### Results for crystals of space group Cmmm: volume per atom and density

For 8 crystals of space group Cmmm, the table gives the volume per atom and density. The values come from calculations with PBEsol, carried out in the unnamed code. The column of mean atomic masses is taken from the formulas rather than computed.

```
crystal  volume per atom (Å³)  density (g/cm³)  mean atomic mass (u)
TiTa                     17.1             11.1                   114
NbRu                     15.4             10.4                    97
FeCo                     10.9              8.7                    57
Te                       31.2              6.8                   128
Ge                       18.4              6.6                    73
TiSi                     14.1              4.5                    38
TiSi2                    14.3              4.0                    35
KZnF3                    13.3              4.0                    32
```

As a rule, a larger volume per atom goes with a higher mean atomic mass, though the rule need not hold for every pair. Compare TiSi2 with FeCo. The volume per atom is 14.3 Å³ for TiSi2 and 10.9 Å³ for FeCo. The mean atomic mass, however, is 35 u for TiSi2 and 57 u for FeCo, so it is lower for TiSi2. Among these crystals, Te reaches the largest volume per atom. The crystal with the smallest volume per atom is FeCo.